Tellurium-doped crystals that contain iodine, calculated change in volume per atom, substitution energy and distance to the site's neighbours

Calculated values of change in volume per atom, substitution energy and distance to the site's neighbours are given below for 12 tellurium-doped crystals that contain iodine. All calculations used PET-OMat-S+D3(BJ) and were run in UPET 0.3.1.

```
crystal     crystal structure                      defect  change in volume (%)  substitution energy (eV)  mean distance to neighbours (Å)
KIF4                   I4/mcm  Te-doped, cell of 24 atoms                -0.452                     -0.74                             2.07
BiSbSe2I2              Pmn2_1  Te-doped, cell of 24 atoms                 1.512                      0.34                             2.95
CuI                  wurtzite  Te-doped, cell of 36 atoms                -0.283                      0.76                             2.48
AgI                  wurtzite  Te-doped, cell of 36 atoms                -0.555                      1.29                             2.67
CsICl2                   R-3m  Te-doped, cell of 32 atoms                -0.328                      1.32                             2.57
SbSI                     Pnma  Te-doped, cell of 24 atoms                -1.153                      1.46                             2.97
BiSeI                    Pnma  Te-doped, cell of 24 atoms                -1.293                      1.51                             3.12
CdHgI4                  P-4m2  Te-doped, cell of 24 atoms                -1.551                      1.84                             2.77
MgCdI2Br2                Pmm2  Te-doped, cell of 24 atoms                -1.014                      1.86                             2.75
YIO                    P4/nmm  Te-doped, cell of 24 atoms                 2.133                      1.95                             3.76
SnPb2I4Br2               P3m1  Te-doped, cell of 36 atoms                -0.628                      2.28                             3.11
RbKIBr                 P4/mmm  Te-doped, cell of 32 atoms                 0.578                      2.55                             3.42
```

Te-doped RbKIBr shows the highest substitution energy in the table, at 2.55 eV, whilst Te-doped KIF4 shows the lowest, at -0.74 eV. There is a general tendency for the substitution energy to be higher where the distance to the site's neighbours is larger. This does not hold for every pair. Te-doped BiSbSe2I2 has the larger distance to the site's neighbours (2.95 Å against 2.57 Å for Te-doped CsICl2), yet its substitution energy is lower: 0.34 eV against 1.32 eV. Averaged over the 3 crystals that contain bromine, the substitution energy is 2.23 eV. For the others the mean is 1.08 eV.